# Results for crystals of space group Cm that contain sulfur: Young's modulus and Debye temperature

This section reports calculated Young's modulus and Debye temperature for 11 crystals of space group Cm that contain sulfur. All values were obtained with PET-MAD-S 1.6 as implemented in UPET.

| crystal | Young's modulus (GPa) | elastic Debye temperature (K) |
|---|---|---|
| Al4Cd2Se3S5 | 86.21 | 338.92 |
| Zn2AlAgSe3S | 62.10 | 257.95 |
| Mg5Zn3Se4S4 | 60.20 | 302.12 |
| Zn2Cd3Se2S3 | 56.90 | 238.96 |
| Ge5Te4S | 51.89 | 214.70 |
| ZnCd4SeS4 | 49.19 | 221.98 |
| Mg10TeSe8S | 46.55 | 260.17 |
| Cd7Te5SeS | 34.98 | 159.35 |
| Cd10Te8SeS | 34.39 | 156.47 |
| Hg4Te2SeS | 33.53 | 134.11 |
| K4Se5S | 23.12 | 179.93 |

In general, the Debye temperature is higher where the Young's modulus is higher, with some exceptions. One departure from the trend concerns Zn2Cd3Se2S3 and Mg10TeSe8S. With a Young's modulus of 56.90 GPa, Zn2Cd3Se2S3 lies above Mg10TeSe8S at 46.55 GPa, but its Debye temperature, 238.96 K, is lower than that of Mg10TeSe8S, 260.17 K. Dividing the table into the 5 crystals that contain tellurium and the remainder gives mean Young's moduli of 40.27 GPa and 56.29 GPa, respectively.

Calculations of this kind do not establish whether all of these crystals can be synthesised, and some of them exist only on paper.